**Elastic constant C33, shear modulus, maximum zone-centre phonon frequency without LO shift and elastic constant C12 for a set of crystals of three elements**

Listed below are the elastic constant C33, shear modulus, maximum zone-centre phonon frequency without LO shift and elastic constant C12 of 11 crystals of three elements. None of the values is taken from experiment: each was calculated with PET-OMat-S, with UPET 0.3.1 used for the runs.

```
crystal    structure  C33 (GPa)  shear modulus (GPa)  max. phonon at Γ, no LO shift (cm⁻¹)  C12 (GPa)
MnFe2Pt5      I4/mmm      299.3                79.61                                   223     105.96
In2Co2Au        P3m1      215.7                38.33                                   234      83.55
Al2GaAs3       P-3m1       96.5                29.78                                   239      46.94
Fe2Co3Ni3       P4mm      236.8                86.24                                   278     145.81
Ti2AlCu         P4mm      151.0                55.01                                   286      62.35
Al4Ni3Cu      P4/mmm      187.5                67.49                                   347      46.40
NbInS4          R-3m      101.0                41.89                                   353      48.02
Al5Sb2P3         R3m      131.5                34.26                                   425      36.91
TaMoN           P3m1      412.7                77.68                                   476     157.28
Y3Te3N         P-62m      107.2                22.21                                   604      28.16
Ta2Nb2C3      I4/mmm      480.9               144.44                                   710     129.79
```

The shear modulus ranges from 22.21 GPa for Y3Te3N to 144.44 GPa for Ta2Nb2C3. The shear modulus and the elastic constant C33 are seen to rise together in most cases, so that crystals with a higher shear modulus tend to show a higher elastic constant C33. An exception to this is found in Fe2Co3Ni3 and TaMoN. The shear modulus of Fe2Co3Ni3 is higher (86.24 GPa against 77.68 GPa), yet its elastic constant C33 is lower, at 236.8 GPa compared with 412.7 GPa.